Using VASP with PBE+D3(BJ), we computed the change in volume per atom and density of states near the Fermi level of 14 point defects in crystals that contain tungsten. The table gives the values.

| crystal | crystal structure | defect | change in volume (%) | DOS within 0.4 eV of the Fermi level (states/eV per atom) |
|---|---|---|---|---|
| TaW2MoS8 | P-6m2 | Te-doped, cell of 36 atoms | 2.11 | 0.186 |
| TaWSeS3 | P3m1 | Cl-doped, cell of 24 atoms | -1.27 | 0.323 |
| TaW3SeS7 | P3m1 | 14.3% P | -0.60 | 0.280 |
| W4Te5Se3 | Pm | 20% Sb | -1.63 | 0.385 |
| VWSe2S2 | P3m1 | Bi-doped, cell of 24 atoms | 5.28 | 0.504 |
| TaWSe4 | P-6m2 | Cl-doped, +0.5% biaxial strain in the (0001) plane, cell of 24 atoms | -1.38 | 0.382 |
| W2SnS6 | P3m1 | Se-doped, cell of 36 atoms | 0.53 | 0.091 |
| NbW3Se8 | Pmm2 | Bi-doped, cell of 24 atoms | 4.89 | 0.450 |
| WMoTe2S2 | Pm | 12.5% Sb | 1.32 | 0.312 |
| NbW2MoS8 | Cm | 6.25% P | -0.81 | 0.335 |
| NbWMo2S8 | P3m1 | Bi-doped, cell of 36 atoms | 3.65 | 0.277 |
| NbW2MoSe8 | P3m1 | I-doped, cell of 36 atoms | 0.72 | 0.278 |
| TaW3Se4S4 | P3m1 | In-doped, cell of 36 atoms | 2.38 | 0.330 |
| NbWTe2Se2 | P3m1 | Sb-doped, cell of 24 atoms | -0.78 | 0.458 |

Sorting the crystals by density of states near the Fermi level did not bring the change in volume per atom into any clear order. The density of states near the Fermi level ranged from 0.091 states/eV per atom for Se-doped W2SnS6 to 0.504 states/eV per atom for Bi-doped VWSe2S2.